Computed minimum direct gap and formation energy for crystals of three elements

Below are 9 crystals of three elements. The columns give their minimum direct gap and formation energy. These values come from rev-vdW-DF2 calculations in Quantum ESPRESSO. The mean atomic mass is not a calculated result. It follows from the formula.

| crystal | structure | mean atomic mass (u) | minimum direct gap (eV) | formation energy (eV/atom) |
|---|---|---|---|---|
| WMo3S8 | Imm2 | 60.68 | 1.509 | -1.02 |
| CaPbCl4 | P4/nmm | 64.85 | 3.286 | -1.74 |
| Ge3PbS4 | Pm | 69.17 | 1.204 | -0.45 |
| Sn6SeS5 | Amm2 | 79.29 | 0.201 | -0.57 |
| HfPtS4 | P2/m | 83.64 | 0.897 | -1.02 |
| Sn6Se5S | Amm2 | 94.93 | 0.216 | -0.48 |
| ZnHgSe2 | P-3m1 | 105.98 | 0.222 | -0.26 |
| SnPbBr4 | C2/m | 107.59 | 2.109 | -1.05 |
| PbSb2Te4 | R-3m | 137.30 | 0.174 | -0.20 |

Crystals with a higher formation energy mostly have a smaller minimum direct gap. This is a tendency, not a strict rule. Compare Ge3PbS4 with Sn6SeS5. The formation energy is higher for Ge3PbS4, at -0.45 eV/atom against -0.57 eV/atom. The minimum direct gap of Ge3PbS4, 1.204 eV, is nevertheless larger than that of Sn6SeS5, 0.201 eV.